# Table of density, volume per atom and density of states near the Fermi level for crystals that contain gold

For 7 crystals that contain gold, the density, volume per atom and density of states near the Fermi level given here were calculated with r2SCAN, using the unnamed plane-wave code.

| crystal | density (g/cm³) | volume per atom (Å³) | DOS within 0.2 eV of the Fermi level (states/eV per atom) |
|---|---|---|---|
| CsAu2 (P6/mmm) | 8.78 | 33.22 | 0.195 |
| Th2Au3Pt (P-6m2) | 15.36 | 22.52 | 0.694 |
| ScZn2Au (Heusler) | 9.63 | 16.06 | 0.288 |
| AuPd2Sn (Heusler) | 13.04 | 16.83 | 0.365 |
| In3Cu4Au (P-6m2) | 9.40 | 17.57 | 0.305 |
| LaAu2Si2 (I4/mmm) | 9.99 | 19.58 | 0.263 |
| ThAl2Au2 (P4/nmm) | 11.22 | 20.13 | 0.362 |

As a rule, though with some exceptions, the crystals with the higher densities of states near the Fermi level also have the higher densities. In3Cu4Au goes against this trend. Its density of states near the Fermi level is higher than that of LaAu2Si2, 0.305 states/eV per atom against 0.263 states/eV per atom. Yet its density is lower, 9.40 g/cm³ against 9.99 g/cm³. The density ranges from 8.78 g/cm³ for CsAu2 to 15.36 g/cm³ for Th2Au3Pt.